Crystals that contain calcium: effective electron mass, density and mean nearest-neighbour distance

Each row of the table is one of 9 crystals that contain calcium. The columns give the effective electron mass, density and mean nearest-neighbour distance. All entries were obtained with r2SCAN in VASP 6.6.1.

```
crystal    structure  electron mass (mₑ)  density (g/cm³)  mean nearest-neighbour distance (Å)
CaSc2HfO6     P4/mmm                 0.7              5.4                                 2.12
CaPbO3        I4/mcm                 0.2              6.9                                 2.21
CaCu2O4       I4_1/a                 2.7              5.0                                 1.92
Ca2TaInO6       I4/m                 0.7              6.1                                 2.09
CaGa2Te4        Cccm                 0.2              5.1                                 2.74
CaNb2O6         C2/m                 1.2              4.3                                 1.92
CaMg2N2        P-3m1                 0.2              3.0                                 2.21
CaMoSnO6        P312                 0.9              4.9                                 1.99
CaSe2         I4/mmm                 0.4              4.0                                 2.64
```

The mean effective electron mass is 1.1 mₑ for the 6 crystals that contain oxygen. For the rest it is 0.3 mₑ. Crystals with a larger mean nearest-neighbour distance mostly have a smaller effective electron mass. An exception appears with CaSe2 and CaPbO3. With 2.64 Å, CaSe2 has the larger mean nearest-neighbour distance, while CaPbO3 has 2.21 Å. The effective electron mass of CaSe2, 0.4 mₑ, is larger than the 0.2 mₑ of CaPbO3.